### Screening results: effective hole mass and band gap for crystals of four elements

For this screening we calculated the effective hole mass and band gap of 7 crystals of four elements using WC as implemented in PySCF, and the results are collected in the table. All calculations start from structures relaxed earlier with r2SCAN. The mean atomic mass listed for each crystal is fixed by its formula and is not an outcome of the calculations.

| crystal | hole mass (mₑ) | mean atomic mass (u) | band gap (eV) |
|---|---|---|---|
| Sr2SiGeO6 (P4/mmm) | 0.9 | 37 | 1.03 |
| Al2InAsP2 (P3m1) | 0.2 | 51 | 1.30 |
| Al2BAsP2 (P3m1) | 0.3 | 34 | 0.61 |
| Al4In2As5P (Pm) | 0.2 | 62 | 1.11 |
| Hf2SiSnO8 (I-4m2) | 2.9 | 53 | 3.62 |
| AgHgSI (Pmma) | 1.2 | 117 | 1.10 |
| Al5InAs5P (Pm) | 0.2 | 55 | 1.16 |

The 4 crystals that contain phosphorus have a mean effective hole mass of 0.2 mₑ, compared with 1.7 mₑ for the rest. We see no clear connection between the band gap and the effective hole mass across these crystals.

Calculations like these don't tell us whether all of these crystals can actually be made, and some of them exist only on paper.